Below are 12 crystals of two elements with their net spin moment per atom, density of states near the Fermi level and degree of spin polarisation near the Fermi level. All values were calculated with BEEF-vdW using VASP. All structures were relaxed with PBEsol before these calculations.

| crystal | structure | net moment per atom (μB) | DOS within 0.2 eV of the Fermi level (states/eV per atom) | degree of spin polarisation (%) |
|---|---|---|---|---|
| Co3Ni2 | P-3m1 | 1.23 | 1.12 | 73.85 |
| InNi3 | P6_3/mmc | 0.12 | 1.08 | 42.87 |
| Co5Cu3 | R-3m | 1.02 | 1.08 | 74.66 |
| FeRu7 | Fm-3m | 0.20 | 1.07 | 17.33 |
| CoNi | WC type | 1.14 | 1.03 | 72.37 |
| MnNi5 | Cmmm | 1.02 | 1.01 | 30.90 |
| Co5Ni4 | I4/mmm | 1.17 | 1.00 | 71.44 |
| Co3Pd2 | P-3m1 | 1.08 | 1.00 | 45.68 |
| FeAu7 | Fm-3m | 0.39 | 0.91 | 66.00 |
| FeCu7 | Fm-3m | 0.30 | 0.85 | 69.23 |
| Fe2O3 | R-3c | 0.40 | 0.75 | 99.91 |
| MnAu5 | Cmmm | 0.72 | 0.38 | 25.46 |

The density of states near the Fermi level does not follow the net spin moment per atom in any clear way here. Averaged over the 5 crystals that contain nickel, the density of states near the Fermi level is 1.05 states/eV per atom. The remaining crystals average 0.86 states/eV per atom. Co3Ni2 has the highest density of states near the Fermi level (1.12 states/eV per atom), while MnAu5 has the lowest density of states near the Fermi level (0.38 states/eV per atom).